Density of states near the Fermi level and defect formation energy in a set of carbon vacancies

For 14 carbon vacancies, the density of states near the Fermi level and defect formation energy given below were calculated with PBE using SIESTA.

```
crystal     crystal structure                                                                 defect  DOS within 0.4 eV of the Fermi level (states/eV per atom)  defect formation energy (eV)
Si5Ge2SnC4               P3m1                              C vacancy (site 3 of 4), cell of 35 atoms                                                      0.183                         2.000
NbSiC2                 P6_3mc                    C vacancy (next to 3 Nb and 1 Si), cell of 31 atoms                                                      0.391                         0.608
GeSn2C                  P-4m2                                            C vacancy, cell of 31 atoms                                                      0.287                        -1.893
Si6SnC                    R3m                                            C vacancy, cell of 31 atoms                                                      0.218                        -0.986
TaNb2C3                  Immm                              C vacancy (site 1 of 2), cell of 29 atoms                                                      0.367                         0.366
In2CN                    R-3m                                            C vacancy, cell of 27 atoms                                                      0.312                        -3.425
TaVC                     P3m1                                            C vacancy, cell of 26 atoms                                                      0.638                         2.800
NbSi3C4                  P3m1                              C vacancy (site 1 of 4), cell of 31 atoms                                                      0.305                         3.034
ScNbC2                   R-3m  C vacancy, −0.5% biaxial strain in the (0001) plane, cell of 27 atoms                                                      0.243                         0.523
TiTaSiC3                 Imm2                    C vacancy (next to 2 Si and 2 Ta), cell of 29 atoms                                                      0.372                         1.236
Ge5C                    P-62m                                            C vacancy, cell of 35 atoms                                                      0.168                         0.385
AlWCN                    P3m1                                            C vacancy, cell of 35 atoms                                                      0.321                         0.616
TaSiC2                   P3m1                             C vacancy (next to 4 Ta), cell of 31 atoms                                                      0.259                         0.731
SiGe4C5                    Cm                              C vacancy (site 2 of 5), cell of 29 atoms                                                      0.138                         1.314
```

Among these crystals, the C vacancy in SiGe4C5 has the lowest density of states near the Fermi level, 0.138 states/eV per atom, while that of the C vacancy in TaVC is highest, 0.638 states/eV per atom. No clear link between defect formation energy and density of states near the Fermi level can be seen in these values. Averaged over the 4 crystals that contain tantalum, the density of states near the Fermi level is 0.409 states/eV per atom. For the remaining crystals the mean is 0.257 states/eV per atom. The defects considered are neutral. Atoms removed or added are exchanged with the pure elements.